What follows is a table of 10 point defects in crystals that contain vanadium. The defect formation energy and maximum shift of a host atom given for each were calculated in the unnamed plane-wave code with r2SCAN+rVV10.

| crystal | crystal structure | defect | defect formation energy (eV) | max. shift of a host atom (Å) |
|---|---|---|---|---|
| ZrVF6 | Fm-3m | F interstitial, cell of 33 atoms | -2.884 | 0.48 |
| VCrP2Se8 | C2 | Cr-on-P antisite, cell of 36 atoms | -0.489 | 0.17 |
| ZrV2 | cubic Laves | Zr-on-V antisite, cell of 24 atoms | 0.290 | 0.17 |
| V2Mo2Te7Se | P3m1 | Te vacancy (site 6 of 7), cell of 35 atoms | 0.400 | 1.70 |
| VIr3 | Cu3Au type | H interstitial, cell of 33 atoms | 0.645 | 0.10 |
| TiV3Al2C2 | P3m1 | Al-on-Ti antisite, cell of 32 atoms | 1.746 | 0.01 |
| Li2VAlO4 | Pmmn | Li vacancy, cell of 31 atoms | 2.180 | 0.14 |
| Mg2VO3 | Immm | Mg vacancy, cell of 47 atoms | 2.368 | 0.16 |
| NbVO5 | Cm | O vacancy (next to 1 Nb and 2 V), cell of 27 atoms | 2.510 | 2.54 |
| Zr2V2SiGe | P4mm | Ge-on-Zr antisite (5-fold site), cell of 24 atoms | 3.844 | 0.19 |

One looks in vain here for a clear link between the maximum shift of a host atom and the defect formation energy. Taking the 3 crystals that contain oxygen on their own, we find a mean defect formation energy of 2.353 eV. For the remaining crystals the mean is 0.507 eV.

Here the defects carry no charge, and atoms added or removed are exchanged with the pure elements.